Below are density and lattice parameter a of 15 crystals of space group F-43m that contain copper, calculated with PBE using SIESTA.

```
crystal	density (g/cm³)	a (Å)
Cu2S	5.848	5.6543
AlNiCu2	7.360	5.7691
Cu2Se	6.797	5.8612
Li2CuGe	4.589	6.0109
InNiCu2	9.003	6.0530
Cu2Te	7.345	6.1297
AlCuAgRh	8.530	6.1677
NiCuPdSn	9.706	6.1948
AlCuAgPt	10.793	6.2329
Cu2PdSn	9.451	6.2788
NiCuAuSn	11.456	6.3322
Li2CuSb	5.104	6.3759
LaCdCuPd	8.224	6.9814
LaCdCuAu	9.603	7.0742
BaAlCuH6	3.594	7.5609
```

The density is highest for NiCuAuSn and lowest for BaAlCuH6, at 11.456 g/cm³ and 3.594 g/cm³ respectively. No clear trend links lattice parameter a to density in this set.

Since PBE usually gives slightly larger volumes than measured, its densities are slightly too low.